The formation energy, electron–phonon coupling constant and c-axis product of resistivity and mean free path given here for 8 crystals of space group I4/mmm that contain silicon were obtained by calculation, with r2SCAN as the method and the unnamed code as the code.

| crystal | formation energy (eV/atom) | electron–phonon coupling λ | c-axis product of resistivity and mean free path (×10⁻¹⁶ Ω m²) |
|---|---|---|---|
| HfRu2Si2 | -0.78 | 0.44 | 10.1 |
| TaSi2 | -0.37 | 0.30 | 15.8 |
| HfNi2Si2 | -0.77 | 0.30 | 7.1 |
| ZrNi2Si2 | -0.85 | 0.30 | 7.1 |
| HfCu2Si2 | -0.40 | 0.29 | 35.4 |
| ZrCu2Si2 | -0.50 | 0.25 | 27.7 |
| HfCo2Si2 | -0.70 | 0.22 | 8.5 |
| ZrCo2Si2 | -0.76 | 0.21 | 8.7 |

In general, a higher formation energy goes along with a larger c-axis product of resistivity and mean free path in these crystals, with some exceptions. One exception is HfCo2Si2 compared with HfRu2Si2. Although the formation energy of HfCo2Si2 is higher, at -0.70 eV/atom against -0.78 eV/atom, its c-axis product of resistivity and mean free path of 8.5 ×10⁻¹⁶ Ω m² is smaller than the 10.1 ×10⁻¹⁶ Ω m² of HfRu2Si2.